**Table of crystals that contain niobium with their density, bulk modulus and Debye temperature**

The table below lists the density, bulk modulus and Debye temperature of 8 crystals that contain niobium, all calculated with MACE-MPA-0 in MACE.

| crystal | density (g/cm³) | bulk modulus (GPa) | elastic Debye temperature (K) |
|---|---|---|---|
| Nb2PtSi2 (Immm) | 9.558 | 251 | 433 |
| Ta3Nb2VN3 (Cm) | 11.480 | 274 | 421 |
| TaNb7C4N4 (C2) | 8.587 | 327 | 530 |
| TaNb3N4 (C2/m) | 9.587 | 274 | 433 |
| K2NbSbO6 (Fm-3m) | 4.926 | 149 | 655 |
| CsLiTaNbO6 (R3m) | 5.980 | 88 | 284 |
| LuHf2NbO8 (Cmm2) | 8.077 | 189 | 471 |
| NbMoAs4 (P2/c) | 7.706 | 144 | 406 |

- Ta3Nb2VN3 has the highest density in the table (11.480 g/cm³), and K2NbSbO6 has the lowest density (4.926 g/cm³).
- Broadly, the crystals with a higher density are the ones with a higher bulk modulus, though there are exceptions.
- Ta3Nb2VN3 and TaNb7C4N4 go against it. The density of Ta3Nb2VN3 is higher than that of TaNb7C4N4 (11.480 g/cm³ and 8.587 g/cm³), but the bulk modulus of Ta3Nb2VN3 is lower: 274 GPa compared with 327 GPa.
- Taking the 3 crystals that contain oxygen as one group, their mean density is 6.328 g/cm³, while the other crystals average 9.384 g/cm³.